Using the unnamed code and PBEsol, we determined the bulk modulus and phonon-limited resistivity at 300 K of 10 crystals of space group P-62m. The table summarizes these results.

```json
[
  {"crystal": "Mo6Si2Ge", "bulk modulus (GPa)": 249.8, "resistivity from phonons at 300 K (μΩ cm)": 94.66},
  {"crystal": "NbMoSi", "bulk modulus (GPa)": 232.7, "resistivity from phonons at 300 K (μΩ cm)": 65.15},
  {"crystal": "TaMoSi", "bulk modulus (GPa)": 245.1, "resistivity from phonons at 300 K (μΩ cm)": 56.33},
  {"crystal": "Zr3Al3Cu2Pt", "bulk modulus (GPa)": 142.9, "resistivity from phonons at 300 K (μΩ cm)": 54.91},
  {"crystal": "Zr3Al3PdIr2", "bulk modulus (GPa)": 166.6, "resistivity from phonons at 300 K (μΩ cm)": 53.09},
  {"crystal": "Pt5Mo", "bulk modulus (GPa)": 296.7, "resistivity from phonons at 300 K (μΩ cm)": 43.86},
  {"crystal": "Sc3Al3Ga2Pt", "bulk modulus (GPa)": 109.8, "resistivity from phonons at 300 K (μΩ cm)": 29.50},
  {"crystal": "ScNiGe", "bulk modulus (GPa)": 136.4, "resistivity from phonons at 300 K (μΩ cm)": 28.12},
  {"crystal": "Sc3Al3Ga2Ru", "bulk modulus (GPa)": 105.9, "resistivity from phonons at 300 K (μΩ cm)": 27.31},
  {"crystal": "Al2Pd", "bulk modulus (GPa)": 130.8, "resistivity from phonons at 300 K (μΩ cm)": 23.72}
]
```

Among these crystals, the phonon-limited resistivity at 300 K was highest for Mo6Si2Ge, with 94.66 μΩ cm, and lowest for Al2Pd, with 23.72 μΩ cm. Across the table, the bulk modulus and the phonon-limited resistivity at 300 K mostly increased together. The tendency did not hold for Pt5Mo compared with NbMoSi: with a higher bulk modulus (296.7 GPa against 232.7 GPa), Pt5Mo had a lower phonon-limited resistivity at 300 K, 43.86 μΩ cm against 65.15 μΩ cm. The crystals Mo6Si2Ge and TaMoSi had nearly the same bulk modulus (249.8 GPa and 245.1 GPa) but clearly different values of phonon-limited resistivity at 300 K (94.66 μΩ cm and 56.33 μΩ cm). The 3 crystals that contain silicon had a mean phonon-limited resistivity at 300 K of 72.05 μΩ cm, compared with 37.22 μΩ cm for the others.